Crystals of space group Amm2: calculated Debye temperature, density and longitudinal speed of sound

Gathered in the table are 17 crystals of space group Amm2, together with their Debye temperature, density and longitudinal speed of sound as calculated with VASP using PBE.

```
crystal       elastic Debye temperature (K)  density (g/cm³)  longitudinal speed of sound (km/s)
Cu4SeS                                  230            5.692                                 3.5
Al4SbAs3                                350            3.750                                 5.4
MgZn3TeS3                               296            3.983                                 4.8
Al2Ga2SbAs2P                            342            4.208                                 5.2
In4SbP3                                 253            4.853                                 4.2
YbZrSi2                                 371            6.686                                 5.1
ZrTiPb2O6                               257            7.597                                 3.6
Pd5PtSi3                                312           10.306                                 5.0
Ag4SeS                                  129            6.345                                 2.3
Mg2ZnCdO4                               364            4.315                                 5.8
KNbO3                                   444            4.452                                 6.0
AlGa3SbP3                               371            4.056                                 5.4
Mg3ZnTeS3                               290            3.037                                 5.0
Al4SbP3                                 435            2.914                                 6.6
Al4As3P                                 413            3.305                                 6.2
AlIn3Sb2P2                              248            4.751                                 4.2
Ga4SbP3                                 356            4.451                                 5.2
```

The data suggest that the Debye temperature is generally higher in crystals whose longitudinal speed of sound is higher. One departure from the trend concerns Al4SbAs3 and YbZrSi2. Although the longitudinal speed of sound of Al4SbAs3 is higher, at 5.4 km/s compared with 5.1 km/s, its Debye temperature is lower, 350 K against 371 K. A mean Debye temperature of 236 K is found for the 4 crystals that contain sulfur, whereas the others reach an average of 347 K. The highest Debye temperature in the set belongs to KNbO3 (444 K), and the lowest to Ag4SeS (129 K). Replacing one element by the next heavier member of its group, as in Al4SbP3 435 K, Ga4SbP3 356 K, In4SbP3 253 K, lowers the Debye temperature each time.